Here 10 crystals of space group I-4 are compared by their density and volume per atom, each value calculated with PBE+D3(BJ) as implemented in GPAW.

| crystal | density (g/cm³) | volume per atom (Å³) |
|---|---|---|
| Ga2HgTe4 | 6.41 | 31.47 |
| Ga2HgSe4 | 6.06 | 25.69 |
| GaInCu2Te4 | 6.02 | 28.34 |
| GaInAg2Te4 | 5.98 | 31.62 |
| GaInCu2Se4 | 5.63 | 23.15 |
| Ga2HgS4 | 4.91 | 22.62 |
| GaInCu2S4 | 4.59 | 19.88 |
| Si4GeC5 | 3.81 | 10.67 |
| BAsO4 | 3.59 | 11.56 |
| BPO4 | 2.76 | 10.62 |

- As a rule, though not without exceptions, a higher density goes together with a larger volume per atom in this table.
- Compare Ga2HgSe4 with GaInAg2Te4. With 6.06 g/cm³ against 5.98 g/cm³, Ga2HgSe4 has the higher density, and still its volume per atom is smaller: 25.69 Å³ against 31.62 Å³.
- Here density follows from two quantities, the mean atomic mass and the volume per atom. Dividing the first (in u) by the second (in Å³) and multiplying by 1.6605 yields g/cm³.
- Of all entries, Ga2HgTe4 shows the highest density (6.41 g/cm³), while BPO4 shows the lowest (2.76 g/cm³).